The values of formation energy, band gap on the k-point mesh and maximum atomic spin moment below were calculated, not measured. They cover 12 crystals that contain fluorine and were obtained with PBE+U in VASP 6.6.1. A gap below 0.1 eV counts as zero.

```
crystal      structure  formation energy (eV/atom)  gap on the k-point mesh (eV)  max. spin moment of an atom (μB)
CrCu2F6       P4_2/mnm                       -2.25                           0.0                               3.0
LiMn2HgF7         Imma                       -2.59                           0.5                               4.7
CoSeO4F           C2/c                       -1.30                           1.2                               3.1
NaMnNiF6          C2/c                       -2.66                           1.2                               3.9
VWO3F2            Cmcm                       -2.51                           1.3                               2.7
Rb2MnCrF10      Pmc2_1                       -2.83                           1.9                               3.0
CsMnF4            P4/n                       -2.97                           2.1                               3.9
Li2MnInF7         Imma                       -2.91                           2.4                               4.7
RbK2MnF5        P4/mbm                       -2.87                           2.5                               4.6
Rb2LiCr3F12       R-3m                       -3.11                           3.1                               2.9
CsMnF3        P6_3/mmc                       -3.01                           4.4                               4.7
Rb3MgNi2F9    P6_3/mmc                       -2.94                           5.8                               1.8
```

Where the band gap on the k-point mesh is larger, the formation energy is usually lower. One exception involves RbK2MnF5 and CsMnF4. Of the two, RbK2MnF5 has the larger band gap on the k-point mesh, 2.5 eV to 2.1 eV. Its formation energy, at -2.87 eV/atom, is higher than the -2.97 eV/atom of CsMnF4. A further exception is Rb3MgNi2F9 compared with Rb2LiCr3F12. The band gap on the k-point mesh of Rb3MgNi2F9 is larger: 5.8 eV versus 3.1 eV. Its formation energy is still higher: -2.94 eV/atom versus -3.11 eV/atom. Of all entries, CoSeO4F has the highest formation energy (-1.30 eV/atom). Rb2LiCr3F12 has the lowest (-3.11 eV/atom).